**Computed Poisson's ratio, volume per atom and maximum zone-centre phonon frequency without LO shift for a set of crystals that contain vanadium**

This table contains calculated Poisson's ratio, volume per atom and maximum zone-centre phonon frequency without LO shift for 15 crystals that contain vanadium. Method: MACE-MPA-0. Code: MACE.

\begin{tabular}{lrrrr}
\hline
crystal & structure & Poisson's ratio & volume per atom (Å³) & max. phonon at Γ, no LO shift (cm⁻¹) \\
\hline
NbVC & P3m1 & 0.3640 & 12.59 & 516 \\
V13Co3 & P4/mmm & 0.3600 & 12.78 & 265 \\
Ta2VCN2 & Pm & 0.3574 & 10.89 & 572 \\
V13Cu3 & P4/mmm & 0.3527 & 13.00 & 241 \\
Nb4VN5 & I4/mmm & 0.3514 & 10.61 & 498 \\
V2HgS4 & spinel & 0.3310 & 20.17 & 335 \\
TaV2N3 & P-6m2 & 0.3282 & 9.53 & 422 \\
Nb4VC2N3 & P-6m2 & 0.3266 & 10.82 & 598 \\
VO2 & rutile & 0.3214 & 10.34 & 704 \\
TaVC & P-3m1 & 0.3178 & 12.50 & 557 \\
V2SiSnO8 & Imm2 & 0.3040 & 10.31 & 778 \\
Li2VSe2 & P-4m2 & 0.2996 & 21.37 & 336 \\
VNiAs2 & Pmn2\_1 & 0.2707 & 14.94 & 243 \\
TiVN & P4/nmm & 0.2643 & 11.01 & 592 \\
VW2Si6 & Immm & 0.2410 & 13.34 & 391 \\
\hline
\end{tabular}

- A larger volume per atom mostly goes with a lower maximum zone-centre phonon frequency without LO shift in these crystals.
- An exception is TiVN: its volume per atom is larger than that of TaV2N3 (11.01 Å³ against 9.53 Å³), yet its maximum zone-centre phonon frequency without LO shift is higher (592 cm⁻¹ against 422 cm⁻¹).
- NbVC and V13Co3 have almost the same volume per atom (12.59 Å³ and 12.78 Å³) but clearly different maximum zone-centre phonon frequency without LO shift (516 cm⁻¹ and 265 cm⁻¹).
- The maximum zone-centre phonon frequency without LO shift ranges from 241 cm⁻¹ for V13Cu3 to 778 cm⁻¹ for V2SiSnO8.